Minimum direct gaps for a set of crystals of space group P-3m1

The minimum direct gaps shown below were computed for 6 crystals of space group P-3m1 using revPBE in FLEUR MaX-R8.1. The crystal structures entering these calculations had been relaxed with rev-vdW-DF2 in a prior step. The mean atomic mass listed in the table follows from the formula alone and was not computed.

| crystal | minimum direct gap (eV) | mean atomic mass (u) |
|---|---|---|
| ZrSnSe4 | 0.87 | 87.6 |
| ZrHfSe4 | 1.09 | 97.6 |
| CdGe2I6 | 2.10 | 113.2 |
| GeBi4Te7 | 0.46 | 150.1 |
| CdBi4Te7 | 0.37 | 153.5 |
| PbBi4Te7 | 0.42 | 161.4 |

Of all entries, CdGe2I6 shows the largest minimum direct gap and CdBi4Te7 the smallest. Crystals with a larger minimum direct gap tend to have a lower mean atomic mass. Not every pair follows this pattern. Although CdGe2I6 has a larger minimum direct gap than ZrSnSe4, 2.10 eV versus 0.87 eV, its mean atomic mass of 113.2 u is higher than that of ZrSnSe4, which is 87.6 u.